**Poisson's ratio, volume per atom and density in crystals of space group Pm-3m**

This entry lists 6 crystals of space group Pm-3m together with their Poisson's ratio, volume per atom and density, which I obtained from PBE+rVV10L calculations in VASP 6.6.1.

| crystal | Poisson's ratio | volume per atom (Å³) | density (g/cm³) |
|---|---|---|---|
| Sc3GaSi | 0.229 | 24.3 | 3.2 |
| Sc3GaGe | 0.238 | 25.0 | 3.7 |
| Sc3GaC | 0.168 | 17.9 | 4.0 |
| Ge | 0.351 | 19.9 | 6.1 |
| As | 0.298 | 20.1 | 6.2 |
| Bi | 0.348 | 34.5 | 10.1 |

The Poisson's ratio ranges from 0.168 for Sc3GaC to 0.351 for Ge. On the whole, the Poisson's ratio is higher where the density is higher. Compare Sc3GaC with Sc3GaSi: the first has the higher density (4.0 g/cm³ against 3.2 g/cm³) and still the lower Poisson's ratio (0.168 against 0.229). Mean Poisson's ratio: 0.212 over the 3 crystals that contain gallium, 0.332 over the rest. The Poisson's ratio grows steadily along Sc3GaC 0.168, Sc3GaSi 0.229, Sc3GaGe 0.238.